Elastic constant C12 and formation energy for a set of crystals of three elements

The following table covers 13 crystals of three elements. The elastic constant C12 and formation energy given there were calculated in VASP with PBEsol.

```
crystal	structure	C12 (GPa)	formation energy (eV/atom)
Cs2SiF6	Fm-3m	14.9	-3.214
BiVO4	I4_1/a	123.0	-2.049
Hf3VN4	Pm-3m	99.5	-1.749
K2NiCl4	P4/mmm	4.1	-1.406
Al2CO	R-3m	115.9	-1.317
Al4AsP3	P-43m	63.2	-0.535
WMoN2	P-3m1	242.1	-0.524
Li2CuSb	P6_3/mmc	45.1	-0.414
Mg2AgSb	Heusler	40.4	-0.148
AlCoCu	P3m1	114.2	-0.019
MgInGe	half-Heusler	45.2	0.003
Sn2AsP	R3m	19.5	0.056
ZnNi2Pb	Heusler	123.3	0.068
```

I see no clear relation between the elastic constant C12 and the formation energy in this table. The elastic constant C12 is highest for WMoN2 and lowest for K2NiCl4, at 242.1 GPa and 4.1 GPa.